# Computed formation energies for crystals that contain nitrogen

The table lists the formation energies of 11 crystals that contain nitrogen, calculated with r2SCAN+rVV10 in VASP. The mean atomic mass is derived from the composition and does not depend on the calculations.

```
crystal            mean atomic mass (u)  formation energy (eV/atom)
B3PN2 (Cmcm)                       15.2                     -0.7076
Al2B2PN3 (P-6m2)                   18.6                      0.9447
Al3B3P2N4 (P3m1)                   19.3                     -0.6967
B2AsN (C2/m)                       27.6                     -0.1394
InB2N3 (P-6m2)                     29.7                      0.0138
Ti2AlN (P6_3/mmc)                  34.2                     -1.3381
B2SbN (C2/m)                       39.3                      0.0696
AlBSbN (P3m1)                      43.4                     -0.1180
In2B3As2N3 (R3m)                   45.4                      0.0690
HfTiNbN3 (P3m1)                    60.2                     -1.7414
In2IN (P-6m2)                      92.6                      0.0200
```

For these crystals, the formation energy and the mean atomic mass appear unrelated. Of the crystals listed, Al2B2PN3 has the highest formation energy (0.9447 eV/atom) and HfTiNbN3 the lowest (-1.7414 eV/atom).